Calculated Poisson's ratio, density, Debye temperature and shear modulus of crystals that contain fluorine

Each row is one of 9 crystals that contain fluorine. The columns give the Poisson's ratio, density, Debye temperature and shear modulus. These were calculated in MACE with MACE-MPA-0.

```
crystal                    Poisson's ratio  density (g/cm³)  elastic Debye temperature (K)  shear modulus (GPa)
RbF (P6_3/mmc)                        0.40             3.11                         142.20                    5
ZrMnF6 (Fm-3m)                        0.36             2.95                         370.86                   25
NiHgF3 (cubic perovskite)             0.34             7.78                         307.96                   37
ZrZnF6 (Fm-3m)                        0.33             3.27                         387.19                   29
MnCoF4 (Cmm2)                         0.33             3.95                         406.60                   33
PbF2 (fluorite)                       0.33             7.50                         229.79                   25
NaMnF3 (cubic perovskite)             0.32             3.00                         397.40                   26
CsMnF3 (cubic perovskite)             0.26             4.75                         327.26                   31
Na4Cl3F (Pm-3m)                       0.23             2.11                         319.93                   15
```

Crystals with a higher density mostly have a higher shear modulus. PbF2 is an exception. Its density is higher than that of ZrZnF6 (7.50 g/cm³ against 3.27 g/cm³). But its shear modulus is lower: 25 GPa against 29 GPa.